# Calculated lattice parameter a and density of crystals of the ReO3 type

For 6 crystals of the ReO3 type, we calculated the lattice parameter a and density with PBEsol in VASP 6.6.1, and the results are collected in the table below. The mean atomic mass is not a calculated quantity but follows directly from the chemical formula.

| crystal | mean atomic mass (u) | a (Å) | density (g/cm³) |
|---|---|---|---|
| InSb3 | 120.03 | 5.62 | 4.50 |
| PdGe3 | 81.08 | 4.84 | 4.75 |
| AlCu3 | 54.41 | 4.55 | 3.83 |
| ZrO3 | 34.81 | 4.13 | 3.28 |
| TaF3 | 59.49 | 4.08 | 5.83 |
| Cu3N | 51.16 | 3.77 | 6.34 |

InSb3 shows the largest lattice parameter a in the set, 5.62 Å, and Cu3N the smallest, 3.77 Å. There is a clear tendency for the lattice parameter a to be larger in crystals whose mean atomic mass is higher. Exceptions do occur. TaF3 has a higher mean atomic mass than AlCu3 (59.49 u against 54.41 u), yet its lattice parameter a is smaller (4.08 Å against 4.55 Å).